Band gaps for a set of crystals of space group Cmcm

The table below lists the band gaps of 9 crystals of space group Cmcm, calculated with HSE06 in the unnamed code. The crystal structures were relaxed beforehand with a different method, PBE. I added the mean atomic mass for comparison. It comes from the formula, not from the calculations.

\begin{tabular}{lrr}
\hline
crystal & band gap (eV) & mean atomic mass (u) \\
\hline
LiTaO3 & 5.3 & 47.18 \\
CoSO4 & 4.7 & 25.83 \\
TaAgO3 & 3.3 & 67.36 \\
TaCuO3 & 3.0 & 58.50 \\
YAl2N3 & 2.9 & 30.82 \\
Na2FeO4 & 2.9 & 23.69 \\
YGa2N3 & 1.7 & 45.06 \\
YSc2N3 & 1.5 & 36.81 \\
Cu3Se2S & 0.0 & 63.44 \\
\hline
\end{tabular}

LiTaO3 has the largest band gap in the table, 5.3 eV, and Cu3Se2S the smallest, 0.0 eV. I don't see a clear connection between the mean atomic mass and the band gap in these results. For the 5 crystals that contain oxygen, the average band gap is 3.8 eV. For all the others it is 1.5 eV.